Below you'll find mean nearest-neighbour distance, formation energy and density for 8 crystals of space group I-42m that contain oxygen. These are calculated values. I used SevenNet with SevenNet-l3i5. The mean atomic mass is not a result of the runs. It comes from the formula.

| crystal | mean nearest-neighbour distance (Å) | formation energy (eV/atom) | density (g/cm³) | mean atomic mass (u) |
|---|---|---|---|---|
| RbNa3O12 | 1.6880 | -0.5744 | 2.5 | 21.65 |
| HfTi3O8 | 1.9062 | -3.0732 | 6.0 | 37.51 |
| SrTiAl2O6 | 1.9725 | -2.8025 | 4.7 | 28.54 |
| LiScRu2O6 | 2.0272 | -1.5305 | 5.2 | 35.00 |
| KScRu2O6 | 2.0703 | -1.5323 | 5.4 | 38.22 |
| RbScRu2O6 | 2.0841 | -1.4693 | 5.9 | 42.86 |
| LaSc2BiO6 | 2.1610 | -2.8561 | 6.6 | 53.38 |
| SrSn2PbO6 | 2.1946 | -1.7988 | 7.5 | 62.82 |

There is a rough trend. A larger mean nearest-neighbour distance mostly comes with a higher mean atomic mass. HfTi3O8 and SrTiAl2O6 are a counterexample. With 1.9725 Å against 1.9062 Å, SrTiAl2O6 has the larger mean nearest-neighbour distance. But its mean atomic mass is lower: 28.54 u, against 37.51 u for HfTi3O8.